Each row holds one of 9 films with (110) faces. The columns give ionisation energy, band gap and electron affinity. The values come from calculations with PBE+D3 in CP2K. These calculations start from structures relaxed with PBE.

<table>
<tr><th>crystal</th><th>crystal structure</th><th>film</th><th>ionisation energy (eV)</th><th>band gap (eV)</th><th>electron affinity (eV)</th></tr>
<tr><td>GeSnO4(110)</td><td>I4_1md</td><td>7.0 Å</td><td>8.1</td><td>1.55</td><td>6.54</td></tr>
<tr><td>AlAs(110)</td><td>zinc blende</td><td>6.1 Å</td><td>5.4</td><td>0.31</td><td>5.11</td></tr>
<tr><td>InCuSe2(110)</td><td>I-42d</td><td>8.3 Å</td><td>5.0</td><td>0.61</td><td>4.37</td></tr>
<tr><td>AgPS3(110)</td><td>C2/m</td><td>5.7 Å</td><td>5.7</td><td>1.57</td><td>4.17</td></tr>
<tr><td>Si2GeC(110)</td><td>Pmc2_1</td><td>12.0 Å</td><td>4.9</td><td>0.86</td><td>4.05</td></tr>
<tr><td>AlN(110)</td><td>zinc blende</td><td>12.4 Å</td><td>5.7</td><td>2.77</td><td>2.94</td></tr>
<tr><td>MgTe(110)</td><td>zinc blende</td><td>16.1 Å</td><td>5.1</td><td>2.16</td><td>2.91</td></tr>
<tr><td>BaSe(110)</td><td>rock salt</td><td>14.1 Å</td><td>3.9</td><td>1.69</td><td>2.21</td></tr>
<tr><td>NaLaO2(110)</td><td>I4_1/amd</td><td>10.2 Å</td><td>3.4</td><td>1.83</td><td>1.62</td></tr>
</table>

Where the ionisation energy is higher, the electron affinity is usually larger too. Compare AlN(110) with InCuSe2(110). The ionisation energy of AlN(110) is higher: 5.7 eV against 5.0 eV. The electron affinity of AlN(110) is smaller: 2.94 eV against 4.37 eV. Of the crystals in the table, GeSnO4(110) has the highest ionisation energy, at 8.1 eV. The lowest ionisation energy belongs to NaLaO2(110), at 3.4 eV.